Calculations with PBE+U in VASP yield the formation energy and maximum atomic spin moment of 12 crystals of space group P-1 that contain oxygen, which the table collects.

| crystal | formation energy (eV/atom) | max. spin moment of an atom (μB) |
|---|---|---|
| LiMnCoO3 | -1.671 | 3.9 |
| Na2Co5Ge4O14 | -1.780 | 2.7 |
| ScNi2O4 | -1.911 | 1.1 |
| CsCrAs2O7 | -1.971 | 2.9 |
| Na2VMn2O7 | -2.110 | 3.2 |
| VMnBiO5 | -2.149 | 4.6 |
| NaVGe3O8 | -2.174 | 1.9 |
| TiInFeO5 | -2.356 | 4.3 |
| V2CoP4O14 | -2.555 | 2.8 |
| GdMoBrO4 | -2.629 | 6.8 |
| Ca5V3O12 | -2.942 | 1.0 |
| La2MgCrO6 | -3.234 | 2.0 |

The largest maximum atomic spin moment in the table belongs to GdMoBrO4, the smallest maximum atomic spin moment to Ca5V3O12. The table shows no clear relation between maximum atomic spin moment and formation energy.